I ran TPSS calculations in VASP 6.6.1 on 7 crystals that contain tin, and the table below collects their minimum direct gaps. Before these calculations, all structures were relaxed with rev-vdW-DF2. I took the mean atomic mass from the formula, not from the calculations.

| crystal | minimum direct gap (eV) | mean atomic mass (u) |
|---|---|---|
| MgGeSn2O6 (R3) | 2.2 | 43.0 |
| GeSn3O4 (I4mm) | 1.8 | 61.6 |
| ZnSnSeS (P-6m2) | 1.1 | 73.8 |
| SnPbSeS (Pm) | 0.9 | 109.2 |
| GeSnSeS (Pmc2_1) | 0.9 | 75.6 |
| ZnSnTe2 (R3m) | 0.6 | 109.8 |
| SnBiSbTe4 (R3m) | 0.3 | 137.1 |

The mean atomic mass and the minimum direct gap tend to move in opposite directions in this table. For minimum direct gap, the range runs from 0.3 eV for SnBiSbTe4 up to 2.2 eV for MgGeSn2O6. The 3 crystals that contain germanium have a mean minimum direct gap of 1.6 eV. The others average 0.7 eV.